# Computed linear thermal expansion coefficient at 300 K, Poisson's ratio, mean nearest-neighbour distance and entropy at 298 K for a set of crystals of space group Cmcm

For 8 crystals of space group Cmcm, the linear thermal expansion coefficient at 300 K, Poisson's ratio, mean nearest-neighbour distance and entropy at 298 K were calculated with PET-OMAD-S, using UPET. The table collects the results.

```json
[
  {"crystal": "SrPb", "linear thermal expansion at 300 K (×10⁻⁶/K)": 21.75, "Poisson's ratio": 0.25, "mean nearest-neighbour distance (Å)": 3.269, "entropy at 298 K (J/(K·mol of atoms))": 52.70},
  {"crystal": "SrSn", "linear thermal expansion at 300 K (×10⁻⁶/K)": 18.25, "Poisson's ratio": 0.25, "mean nearest-neighbour distance (Å)": 3.175, "entropy at 298 K (J/(K·mol of atoms))": 46.40},
  {"crystal": "SrPd", "linear thermal expansion at 300 K (×10⁻⁶/K)": 14.89, "Poisson's ratio": 0.29, "mean nearest-neighbour distance (Å)": 2.942, "entropy at 298 K (J/(K·mol of atoms))": 45.76},
  {"crystal": "InCl", "linear thermal expansion at 300 K (×10⁻⁶/K)": 43.37, "Poisson's ratio": 0.34, "mean nearest-neighbour distance (Å)": 2.830, "entropy at 298 K (J/(K·mol of atoms))": 52.39},
  {"crystal": "YGe", "linear thermal expansion at 300 K (×10⁻⁶/K)": 11.05, "Poisson's ratio": 0.23, "mean nearest-neighbour distance (Å)": 2.796, "entropy at 298 K (J/(K·mol of atoms))": 35.14},
  {"crystal": "HfSi", "linear thermal expansion at 300 K (×10⁻⁶/K)": 8.78, "Poisson's ratio": 0.26, "mean nearest-neighbour distance (Å)": 2.554, "entropy at 298 K (J/(K·mol of atoms))": 28.64},
  {"crystal": "TiSi", "linear thermal expansion at 300 K (×10⁻⁶/K)": 8.62, "Poisson's ratio": 0.25, "mean nearest-neighbour distance (Å)": 2.457, "entropy at 298 K (J/(K·mol of atoms))": 20.69},
  {"crystal": "VAlO4", "linear thermal expansion at 300 K (×10⁻⁶/K)": 6.09, "Poisson's ratio": 0.19, "mean nearest-neighbour distance (Å)": 1.736, "entropy at 298 K (J/(K·mol of atoms))": 14.06}
]
```

Crystals with a larger mean nearest-neighbour distance mostly have a higher entropy at 298 K as well. The tendency does not hold for SrSn and InCl. The mean nearest-neighbour distance of SrSn is larger (3.175 Å against 2.830 Å), but its entropy at 298 K is lower (46.40 J/(K·mol of atoms) against 52.39 J/(K·mol of atoms)).

The mean nearest-neighbour distance hardly separates InCl from YGe (2.830 Å against 2.796 Å). Their entropies at 298 K, 52.39 J/(K·mol of atoms) and 35.14 J/(K·mol of atoms), differ clearly. The largest mean nearest-neighbour distance belongs to SrPb (3.269 Å), the smallest mean nearest-neighbour distance to VAlO4 (1.736 Å).